For 10 films with (110) faces, the work function, surface energy and density of states near the Fermi level were obtained from PBE calculations in CP2K 2026.2 and are collected in the following table.

| crystal | crystal structure | film | work function (eV) | surface energy (J/m²) | DOS within 0.2 eV of the Fermi level (states/eV per atom) |
|---|---|---|---|---|---|
| AgPb(110) | CsCl type | 12.9 Å | 3.93 | 0.40 | 0.38 |
| LaC2(110) | I4/mmm | 8.4 Å | 2.55 | 0.55 | 0.30 |
| BaNi2As2(110) | C2/m | 11.8 Å | 4.18 | 0.59 | 0.61 |
| Cd2Ni3Sn2(110) | C2/m | 8.0 Å | 4.00 | 0.90 | 0.67 |
| TiTaNbC3(110) | I4mm | 8.9 Å | 3.85 | 1.50 | 0.25 |
| HfPd2(110) | I4/mmm | 7.3 Å | 4.23 | 1.53 | 0.56 |
| Al3NiCuIr(110) | P4mm | 4.2 Å | 4.79 | 1.55 | 0.50 |
| HfTiSi4(110) | F222 | 4.3 Å | 3.67 | 1.88 | 0.48 |
| ZrOs(110) | CsCl type | 9.3 Å | 4.42 | 2.33 | 0.78 |
| Ta(110) | bcc | 9.3 Å | 4.97 | 2.44 | 1.32 |

Crystals with a larger work function tend to have a higher density of states near the Fermi level as well. An exception is found for Al3NiCuIr(110) and Cd2Ni3Sn2(110). The work function of Al3NiCuIr(110) is larger (4.79 eV against 4.00 eV), yet its density of states near the Fermi level is lower (0.50 states/eV per atom against 0.67 states/eV per atom). The smallest work function is obtained for LaC2(110), with 2.55 eV, and the largest for Ta(110), with 4.97 eV.